## Results for niobium-doped crystals: distance to the site's neighbours and change in volume per atom

This table contains distance to the site's neighbours and change in volume per atom of 8 niobium-doped crystals. The values come from rev-vdW-DF2 calculations run in CP2K.

| crystal | crystal structure | defect | mean distance to neighbours (Å) | change in volume (%) |
|---|---|---|---|---|
| TiSnS4 | P2/m | Nb-doped, cell of 24 atoms | 2.492 | 1.371 |
| LiSn2SbO6 | R3 | Nb-doped, cell of 30 atoms | 2.039 | 1.190 |
| TiWSe4 | P-6m2 | Nb-doped, cell of 24 atoms | 2.611 | 1.078 |
| TaSe2 | P6_3/mmc | Nb-doped, cell of 24 atoms | 2.627 | 0.092 |
| TaSnSe4 | P-3m1 | Nb-doped, cell of 24 atoms | 2.675 | 0.070 |
| HfS3 | P2_1/m | Nb-doped, cell of 48 atoms | 2.573 | −0.587 |
| ZrSi2 | Cmcm | Nb-doped, cell of 30 atoms | 2.779 | −1.024 |
| Bi | R-3m | Nb-doped, cell of 32 atoms | 3.048 | −4.129 |

Of all entries, Nb-doped Bi shows the largest distance to the site's neighbours (3.048 Å) and Nb-doped LiSn2SbO6 the smallest (2.039 Å). Where the change in volume per atom is larger, the distance to the site's neighbours is usually smaller. The tendency does not hold for Nb-doped TaSe2 compared with Nb-doped HfS3. With change in volume per atom values of 0.092 % and −0.587 %, their distances to the site's neighbours are 2.627 Å and 2.573 Å, so the distance to the site's neighbours of Nb-doped TaSe2 is larger. Separating the 3 crystals that contain tin from the others gives mean distances to the site's neighbours of 2.402 Å and 2.728 Å, respectively.